**Density of states near the Fermi level and change in volume per atom across point defects in crystals that contain silver**

The table lists density of states near the Fermi level and change in volume per atom for 15 point defects in crystals that contain silver. All values were calculated with PBE in Quantum ESPRESSO 7.5.

| crystal | crystal structure | defect | DOS within 0.4 eV of the Fermi level (states/eV per atom) | change in volume (%) |
|---|---|---|---|---|
| Ag5Pb2O6 | P-31m | 25% Al | 0.081 | -6.651 |
| Mg2Zn2AgAu | P-6m2 | Cd-doped, cell of 36 atoms | 0.262 | 1.458 |
| Ag | fcc | 12.5% Li | 0.302 | -1.752 |
| CsAgF3 | I4/mcm | 16.7% Cl | 0.173 | 14.579 |
| Ni4CuAgSn2 | P4/mmm | 25% Sb | 0.589 | 0.344 |
| Ag5Hg | P3m1 | 10% Au | 0.275 | -0.084 |
| Zr5AgSb3 | P6_3/mcm | 10% Hf | 0.653 | -0.225 |
| Al2CuAg | P2/m | 25% Ge, +2.4% biaxial strain in the (001) plane | 0.339 | 1.369 |
| In4CuAg | I422 | Li-doped, cell of 24 atoms | 0.375 | -0.910 |
| Al4Ni2AgRu | R-3m | 25% Si | 0.358 | -1.617 |
| CuAg2Sn | Pmm2 | 25% As | 0.269 | -1.638 |
| CaAg | Cmcm | Cu-doped, cell of 24 atoms | 0.555 | -1.058 |
| HfGa2Ag | P4/mmm | 25% Pt | 0.405 | -0.977 |
| Ag2F | CdI2 type | 25% Na | 0.123 | 4.093 |
| TaCo2Ag | P4/mmm | 25% V | 0.637 | -1.762 |

In this table the density of states near the Fermi level neither rises nor falls with the change in volume per atom in any clear way. Zr5AgSb3 with 10% Hf has the highest density of states near the Fermi level in the table, 0.653 states/eV per atom. Ag5Pb2O6 with 25% Al has the lowest density of states near the Fermi level, 0.081 states/eV per atom.